For 11 point defects in crystals that contain silicon, the table gives the outward shift of the neighbours and maximum shift of a host atom as we calculate them with GFN1-xTB, using tblite 0.8.0.

```json
[
  {"crystal": "Si2Sn", "crystal structure": "P3m1", "defect": "Si vacancy (next to 1 Si and 3 Sn), cell of 23 atoms", "mean outward shift of neighbours (Å)": -0.54, "max. shift of a host atom (Å)": 0.63},
  {"crystal": "Si5SnC6", "crystal structure": "P3m1", "defect": "Si-on-Sn antisite, cell of 48 atoms", "mean outward shift of neighbours (Å)": -0.19, "max. shift of a host atom (Å)": 0.24},
  {"crystal": "Si3Sn", "crystal structure": "P-3m1", "defect": "Si-on-Sn antisite, cell of 32 atoms", "mean outward shift of neighbours (Å)": -0.19, "max. shift of a host atom (Å)": 0.27},
  {"crystal": "SiC", "crystal structure": "P6_3mc", "defect": "C vacancy (site 2 of 2), −0.75% biaxial strain in the (0001) plane, cell of 31 atoms", "mean outward shift of neighbours (Å)": -0.14, "max. shift of a host atom (Å)": 0.17},
  {"crystal": "SiGe3", "crystal structure": "P3m1", "defect": "Ge vacancy (site 2 of 6), cell of 31 atoms", "mean outward shift of neighbours (Å)": -0.11, "max. shift of a host atom (Å)": 0.12},
  {"crystal": "Si3Ge7", "crystal structure": "R3m", "defect": "Ge-on-Si antisite (site 3 of 3), cell of 40 atoms", "mean outward shift of neighbours (Å)": 0.03, "max. shift of a host atom (Å)": 0.05},
  {"crystal": "Si2Ge5Sn", "crystal structure": "P3m1", "defect": "Ge-on-Si antisite (site 1 of 2), cell of 32 atoms", "mean outward shift of neighbours (Å)": 0.04, "max. shift of a host atom (Å)": 0.05},
  {"crystal": "Si3Ge4Sn3", "crystal structure": "R3m", "defect": "Ge-on-Si antisite (next to 1 Ge and 3 Si), cell of 30 atoms", "mean outward shift of neighbours (Å)": 0.05, "max. shift of a host atom (Å)": 0.05},
  {"crystal": "SiGe", "crystal structure": "P-3m1", "defect": "Ge-on-Si antisite (next to 4 Si), −1.2% biaxial strain in the (0001) plane, cell of 32 atoms", "mean outward shift of neighbours (Å)": 0.05, "max. shift of a host atom (Å)": 0.08},
  {"crystal": "Si4Ge3Sn", "crystal structure": "Cm", "defect": "Sn-on-Si antisite (next to 2 Ge and 2 Si), cell of 32 atoms", "mean outward shift of neighbours (Å)": 0.16, "max. shift of a host atom (Å)": 0.36},
  {"crystal": "Si5Sn3", "crystal structure": "P-43m", "defect": "Sn-on-Si antisite (next to 1 Si and 3 Sn), cell of 32 atoms", "mean outward shift of neighbours (Å)": 0.20, "max. shift of a host atom (Å)": 0.29}
]
```

The outward shift of the neighbours ranges from -0.54 Å for the Si vacancy in Si2Sn to 0.20 Å for the Sn-on-Si antisite in Si5Sn3. In this table, outward shift of the neighbours and maximum shift of a host atom show no clear relation. We split the table into the 6 crystals that contain germanium and the others. The mean outward shift of the neighbours is 0.04 Å for the first group and -0.17 Å for the second.